**Calculated elastic constant C44, elastic constant C11 and lattice parameter a of crystals with the fcc structure**

This table summarizes elastic constant C44, elastic constant C11 and lattice parameter a of 9 crystals with the fcc structure, as computed at the PET-MAD-S 1.6 level with UPET.

| crystal | C44 (GPa) | C11 (GPa) | a (Å) |
|---|---|---|---|
| Pd | 64 | 199.10 | 3.91 |
| Au | 26 | 140.42 | 4.15 |
| Al | 37 | 115.25 | 3.99 |
| Ag | 43 | 107.10 | 4.12 |
| Ti | 41 | 94.56 | 4.14 |
| Sc | 32 | 58.35 | 4.67 |
| Y | 23 | 50.49 | 5.11 |
| In | 3 | 35.11 | 4.70 |
| Ca | 19 | 23.94 | 5.57 |

In general, elastic constant C44 falls as lattice parameter a rises in this set. Compared with Al, Ag has a larger lattice parameter a (4.12 Å versus 3.99 Å) and yet a higher elastic constant C44 (43 GPa versus 37 GPa). Across the set, elastic constant C44 spans 3 GPa (In) to 64 GPa (Pd). Nearly the same lattice parameter a (4.67 Å, 4.70 Å) does not imply similar elastic constant C44, as Sc (32 GPa) and In (3 GPa) show.